Summary of computed effective electron mass, mean nearest-neighbour distance and density for crystals that contain germanium

We calculated the effective electron mass, mean nearest-neighbour distance and density of 11 crystals that contain germanium with WC as implemented in SIESTA, and the values are collected in the table.

```
crystal            electron mass (mₑ)  mean nearest-neighbour distance (Å)  density (g/cm³)
Al2SiGeO7 (Cm)                  0.455                                 1.71             3.82
Sc2SiGeO7 (Cm)                  2.362                                 1.76             3.83
GeO2 (P3_221)                   0.403                                 1.78             4.41
Ge2N2O (Cc)                     0.334                                 1.82             4.70
ZrHfGe2O8 (Pm)                  0.628                                 1.88             6.84
ZnGeN2 (I-42d)                  0.169                                 1.92             6.02
GeSnO4 (P2/c)                   0.162                                 1.93             6.54
ZnCdGe2O6 (R3)                  0.195                                 1.95             6.48
MgGeN2 (R-3m)                   0.380                                 2.10             5.32
MgGeAs2 (I-42d)                 0.054                                 2.51             4.05
Cs2GeSnBr6 (P4/m)               0.100                                 2.98             4.35
```

Among these crystals, the mean nearest-neighbour distance reached its maximum of 2.98 Å for Cs2GeSnBr6 and its minimum of 1.71 Å for Al2SiGeO7. A tendency was seen for the mean nearest-neighbour distance to be smaller in crystals with a larger effective electron mass. An exception was MgGeN2, whose effective electron mass of 0.380 mₑ exceeded the 0.169 mₑ of ZnGeN2, while its mean nearest-neighbour distance of 2.10 Å was larger than the 1.92 Å of ZnGeN2.